Results for crystals that contain tellurium: band gaps

With GPAW 26.7.0, the band gaps were computed at the r2SCAN level for 9 crystals that contain tellurium, which are collected in the following table. The crystal structures used here had been relaxed beforehand with r2SCAN+rVV10. The column for the mean atomic mass is derived from the chemical formula of each crystal.

| crystal | structure | mean atomic mass (u) | band gap (eV) |
|---|---|---|---|
| WMo3Te8 | Pmm2 | 124.4 | 0.907 |
| Pb2TeSe | Pmn2_1 | 155.2 | 0.723 |
| GaIn7TeSe7 | P3m1 | 97.1 | 0.595 |
| ScGe2SbTe5 | P3m1 | 105.6 | 0.420 |
| GeTe | wurtzite | 100.1 | 0.341 |
| Mo2Te2SeS | P3m1 | 93.0 | 0.183 |
| SiTe2 | CdI2 type | 94.4 | 0.000 |
| ZrMoTeSe3 | P3m1 | 91.9 | 0.000 |
| MoSnTeSe3 | P3m1 | 96.5 | 0.000 |

Crystals with a larger band gap tend to have a higher mean atomic mass as well. An exception to this tendency is Mo2Te2SeS: its band gap is larger than that of MoSnTeSe3 (0.183 eV against 0.000 eV), yet its mean atomic mass is lower (93.0 u against 96.5 u).